A table of density of states near the Fermi level and maximum atomic spin moment for point defects in crystals that contain selenium

We used VASP with PBE+D3(BJ) to calculate the density of states near the Fermi level and maximum atomic spin moment of 16 point defects in crystals that contain selenium. The table shows what came out.

```
crystal     crystal structure                                             defect  DOS within 0.4 eV of the Fermi level (states/eV per atom)  max. spin moment of an atom (μB)
VWSe2S2                 P-6m2                         As-doped, cell of 24 atoms                                                      0.383                               0.8
VSeS                   P6_3mc                         As-doped, cell of 24 atoms                                                      0.650                               0.3
VPtTe2Se2                  Pm                          N-doped, cell of 24 atoms                                                      0.496                               1.0
TaVW2Se8                 Pmm2          W vacancy (site 1 of 2), cell of 23 atoms                                                      0.629                               0.9
TiMoSeS3                 P3m1                         Fe-doped, cell of 24 atoms                                                      0.253                               1.2
VSe2                CdI2 type                       Se vacancy, cell of 23 atoms                                                      0.660                               0.5
V2Te3Se                  P3m1  Se-on-Te antisite (site 2 of 3), cell of 24 atoms                                                      0.561                               0.8
TaWSe2S2                 P3m1                         Cr-doped, cell of 24 atoms                                                      0.282                               1.6
VSbSe4                  P-6m2                         Ti-doped, cell of 24 atoms                                                      0.522                               1.1
TaReW2Se8                Pmm2                          V-doped, cell of 24 atoms                                                      0.426                               0.1
Nb3VSe8                  P3m1   V-on-Nb antisite (site 3 of 3), cell of 36 atoms                                                      0.618                               1.1
VMoSe2S2                 P3m1                        V vacancy, cell of 23 atoms                                                      0.286                               0.2
V2TeSeS2                 P3m1                                             25% In                                                      0.592                               0.9
VMoSeS3                  P3m1                       Se vacancy, cell of 23 atoms                                                      0.377                               0.7
TaNbTe2Se2              P-6m2                          V-doped, cell of 24 atoms                                                      0.705                               1.3
Nb3VTe4Se4               P3m1                                            8.33% I                                                      0.675                               0.8
```

The maximum atomic spin moment ranges from 0.1 μB for V-doped TaReW2Se8 up to 1.6 μB for Cr-doped TaWSe2S2. The density of states near the Fermi level and the maximum atomic spin moment do not seem to be connected in any clear way here. Cr-doped TaWSe2S2 (0.282 states/eV per atom) and the V vacancy in VMoSe2S2 (0.286 states/eV per atom) hardly differ in density of states near the Fermi level. Their maximum atomic spin moments, however, are 1.6 μB and 0.2 μB.